Crystals that contain tellurium: Young's modulus and volume per atom

The following table gives Young's modulus and volume per atom for 7 crystals that contain tellurium. These are calculated values, obtained with UPET at the PET-OMat-S level.

```
crystal     structure  Young's modulus (GPa)  volume per atom (Å³)
ZnBeTeSe         P3m1                   79.3                  23.2
PtGeTeS           R3m                   66.9                  20.7
Zn3Cd2TeS4       Imm2                   59.0                  24.2
CdTe        rock salt                   52.5                  28.9
Cd4Te2SeS          Cm                   38.5                  32.0
Cd4HgTe4Se        R3m                   36.5                  35.1
Mg4As2Te        P-6m2                   26.1                  30.4
```

ZnBeTeSe shows the highest Young's modulus in the table, at 79.3 GPa, whilst Mg4As2Te shows the lowest, at 26.1 GPa. On the whole, crystals with a higher Young's modulus have a smaller volume per atom. This does not hold for every pair. ZnBeTeSe has the higher Young's modulus (79.3 GPa against 66.9 GPa for PtGeTeS), yet its volume per atom is larger: 23.2 Å³ against 20.7 Å³.